### Films with (100) faces: density of states near the Fermi level, work function and mean nearest-neighbour distance

Calculated with PBE in the unnamed plane-wave code, the density of states near the Fermi level, work function and mean nearest-neighbour distance of 14 films with (100) faces are summarized in the following table.

```
crystal,crystal structure,film,DOS within 0.2 eV of the Fermi level (states/eV per atom),work function (eV),mean nearest-neighbour distance (Å)
NiRu5(100),Pmn2_1,6.8 Å,1.47,4.502,2.52
Ni3Te2(100),P2_1/m,12.2 Å,1.00,4.333,2.53
W5Mo2(100),Fmmm,7.9 Å,0.95,4.208,2.59
LaNiSi(100),I4_1md,4.2 Å,0.94,2.722,2.48
WMoSi4(100),C2/m,4.1 Å,0.77,4.710,2.52
Cu3Se2(100),P-42_1m,9.6 Å,0.73,5.472,2.36
ZrTaIr2Si2(100),Pmn2_1,7.8 Å,0.70,4.525,2.47
ZrHf3Si4(100),–,"14 Å, Zr at the surface",0.53,2.619,2.57
AlIn6(100),–,"12 Å, In at the surface",0.50,3.853,3.13
La2NiS4(100),I4/mmm,9.4 Å,0.47,5.124,2.54
WO2(100),rutile,7.5 Å,0.41,6.031,1.95
NiPdSi2(100),Pmn2_1,5.1 Å,0.39,4.499,2.30
Al2Cu(100),–,"9 Å, Al at the surface",0.38,4.085,2.49
AlAu(100),–,"13 Å, Al at the surface",0.27,4.335,2.61
```

NiRu5(100) shows the highest density of states near the Fermi level in the set, 1.47 states/eV per atom, and AlAu(100) the lowest, 0.27 states/eV per atom. The work function and the density of states near the Fermi level do not appear to be related in any systematic way here.